Outward shift of the neighbours, defect formation energy and maximum shift of a host atom of point defects in crystals that contain lithium

We calculated the outward shift of the neighbours, defect formation energy and maximum shift of a host atom of 10 point defects in crystals that contain lithium with PET-OMat-S, using UPET. The results are collected in the table.

| crystal | crystal structure | defect | mean outward shift of neighbours (Å) | defect formation energy (eV) | max. shift of a host atom (Å) |
|---|---|---|---|---|---|
| LiNbO3 | R3c | Li-on-Nb antisite, cell of 40 atoms | 0.12 | 11.11 | 0.23 |
| LiF | rock salt | Li vacancy, cell of 31 atoms | 0.11 | 6.23 | 0.11 |
| LiAlSn2O6 | R3 | Li vacancy, cell of 39 atoms | 0.09 | 4.76 | 0.10 |
| LiIO3 | P6_3 | Li-on-I antisite, cell of 30 atoms | 0.36 | 2.88 | 0.82 |
| LiGaS2 | Pmn2_1 | S vacancy (next to 3 Ga and 1 Li), cell of 31 atoms | 0.01 | 2.79 | 0.82 |
| Li3Bi | P6_3/mmc | Bi vacancy, cell of 23 atoms | 0.04 | 0.62 | 0.46 |
| LiInTe2 | P3m1 | Li-on-In antisite, cell of 36 atoms | -0.04 | 0.36 | 0.19 |
| Li2Ga | Cmcm | Li vacancy (8-fold site), cell of 35 atoms | -0.28 | 0.19 | 0.67 |
| LiCu3 | I4/mmm | Li-on-Cu antisite (site 1 of 2), cell of 32 atoms | 0.02 | -0.08 | 0.03 |
| Li2Zn2AsP | R3m | Li-on-Zn antisite (10-fold site), +1.2% biaxial strain in the (0001) plane, cell of 24 atoms | -0.02 | -0.25 | 0.07 |

The outward shift of the neighbours ranged from -0.28 Å for the Li vacancy in Li2Ga to 0.36 Å for the Li-on-I antisite in LiIO3. Crystals with a larger outward shift of the neighbours mostly had a higher defect formation energy as well, though not in every case. The Li-on-I antisite in LiIO3 and the Li vacancy in LiF went against the tendency. The outward shift of the neighbours was larger for the Li-on-I antisite in LiIO3 (0.36 Å) than for the Li vacancy in LiF (0.11 Å), while the defect formation energy of the Li-on-I antisite in LiIO3 (2.88 eV) was lower than that of the Li vacancy in LiF (6.23 eV). Likewise, the Li-on-Cu antisite in LiCu3 had a larger outward shift of the neighbours than the Li-on-In antisite in LiInTe2, 0.02 Å as opposed to -0.04 Å, while the defect formation energy of the Li-on-Cu antisite in LiCu3 was lower than that of the Li-on-In antisite in LiInTe2, -0.08 eV as opposed to 0.36 eV. Taking only the 3 crystals that contain oxygen gave a mean outward shift of the neighbours of 0.19 Å. The other crystals averaged -0.02 Å. The energies listed are for neutral defects, taking the pure elements as the source and sink of atoms.